### Table of mean nearest-neighbour distance and formation energy for crystals that contain tantalum

This file holds mean nearest-neighbour distance and formation energy for 8 crystals that contain tantalum. The values come from r2SCAN calculations run in the unnamed code.

| crystal | mean nearest-neighbour distance (Å) | formation energy (eV/atom) |
|---|---|---|
| TiTaW2 (Heusler) | 2.77 | 0.0063 |
| TaGe2 (P6_222) | 2.66 | -0.1948 |
| TaVMo8Si3Ge3 (C2) | 2.53 | -0.3026 |
| Ti6TaNb5Al12 (I4mm) | 2.82 | -0.3988 |
| TiTa5C6 (P-3m1) | 2.22 | -0.8122 |
| Zr2Ta3NbN6 (P-6m2) | 2.21 | -1.4486 |
| LaTaPb2O6 (Pmm2) | 2.08 | -2.4372 |
| Ta2NbO6 (P-3m1) | 2.09 | -2.5599 |

The largest mean nearest-neighbour distance belongs to Ti6TaNb5Al12 (2.82 Å). The smallest mean nearest-neighbour distance belongs to LaTaPb2O6 (2.08 Å). Crystals with a higher formation energy mostly have a larger mean nearest-neighbour distance as well. There are exceptions. Compare TaGe2 and Ti6TaNb5Al12. TaGe2 has the higher formation energy, -0.1948 eV/atom against -0.3988 eV/atom. But its mean nearest-neighbour distance is smaller, 2.66 Å against 2.82 Å.